Table of minimum direct gap and effective hole mass for sheets that contain bismuth

The table lists the minimum direct gap and effective hole mass of 6 sheets that contain bismuth, calculated with PBEsol in GPAW. A prior relaxation with r2SCAN provided the crystal structures for these calculations.

| crystal | minimum direct gap (eV) | hole mass (mₑ) |
|---|---|---|
| GaBi2SbTe6 | 0.652 | 0.444 |
| ScBiSb2Te6 | 1.133 | 0.890 |
| ScBi2SbTe6 | 1.185 | 1.018 |
| ScBiSb2S6 | 1.544 | 1.013 |
| ScBiSb2Se6 | 1.369 | 0.988 |
| BiSbTe3 | 1.058 | 0.751 |

The largest minimum direct gap in the table belongs to ScBiSb2S6 (1.544 eV), the smallest to GaBi2SbTe6 (0.652 eV). Most crystals with a larger effective hole mass also show a larger minimum direct gap, although the pattern is not strict. Against this tendency, ScBi2SbTe6 combines a larger effective hole mass than ScBiSb2S6 (1.018 mₑ against 1.013 mₑ) with a minimum direct gap that is smaller (1.185 eV against 1.544 eV).